### A table of effective electron mass and band gap for crystals that contain oxygen

We calculated the effective electron mass and band gap of 8 crystals that contain oxygen using LAK as implemented in VASP. The table below collects the values. Before these calculations, the crystal structures had been relaxed with PBE. Unlike the other columns, the mean atomic mass required no calculation beyond the formula.

| crystal | structure | mean atomic mass (u) | electron mass (mₑ) | band gap (eV) |
|---|---|---|---|---|
| TiC2O6 | C222 | 19 | 2.056 | 3.1 |
| TiGeO4 | Pnc2 | 31 | 1.472 | 3.0 |
| SnSiO4 | Pmma | 35 | 0.526 | 2.9 |
| SnSiO4 | R-3m | 35 | 0.550 | 3.3 |
| VInO4 | Cmmm | 38 | 0.982 | 1.0 |
| HfGeO4 | P-4m2 | 53 | 0.297 | 1.7 |
| SrCaSnPbO6 | Cm | 55 | 0.408 | 1.4 |
| Ba3HfTi2O9 | P4mm | 55 | 0.769 | 2.2 |

- Broadly, the crystals with the higher mean atomic masses were those with the smaller band gaps.
- One exception was Ba3HfTi2O9 compared with VInO4. Its mean atomic mass was higher, at 55 u versus 38 u, but its band gap, at 2.2 eV, was larger than the 1.0 eV of VInO4.
- Among these crystals, SnSiO4 (R-3m) had the largest band gap, at 3.3 eV, and VInO4 the smallest, at 1.0 eV.